We calculated density of states near the Fermi level, distance to the site's neighbours and change in volume per atom for 14 point defects in crystals that contain tellurium. The method was rev-vdW-DF2. The program was CP2K. The results are listed below.

| crystal | crystal structure | defect | DOS within 0.4 eV of the Fermi level (states/eV per atom) | mean distance to neighbours (Å) | change in volume (%) |
|---|---|---|---|---|---|
| GeSnTe2 | Pmn2_1 | 12.5% Bi | 0.14 | 3.061 | -0.86 |
| HfSnTe2S2 | Imma | Sb-doped, cell of 24 atoms | 0.37 | 3.023 | -0.55 |
| WMoTe3Se | Pm | 16.7% Bi | 0.43 | 2.931 | 0.35 |
| TaWTe2Se2 | P3m1 | 25% I | 0.64 | 2.887 | 0.15 |
| W2Te3Se | Pm | 25% Nb | 0.36 | 2.861 | 0.56 |
| W3MoTe8 | Pm | 6.25% Br | 0.29 | 2.828 | -0.11 |
| HfTeSe | P-6m2 | 25% Ta | 0.51 | 2.828 | -2.72 |
| PtMoTe4 | P-6m2 | Nb-doped, cell of 24 atoms | 0.46 | 2.828 | 0.14 |
| Zr2AlAsTe2 | P-4m2 | 25% Ge | 0.28 | 2.825 | -0.14 |
| PtTeS | P-3m1 | Bi-doped, cell of 24 atoms | 0.45 | 2.812 | 0.79 |
| WSnTe4 | P-6m2 | 6.25% Sb | 0.53 | 2.783 | -0.50 |
| Hf2TeSe3 | P3m1 | Cl-doped, cell of 24 atoms | 0.43 | 2.761 | -0.61 |
| PdPtTe2 | R3m | 12.5% As | 0.53 | 2.474 | -1.95 |
| TiPtTe2Se2 | Pm | P-doped, cell of 24 atoms | 0.29 | 2.451 | -3.12 |

Knowing the density of states near the Fermi level of a crystal here says little about its distance to the site's neighbours.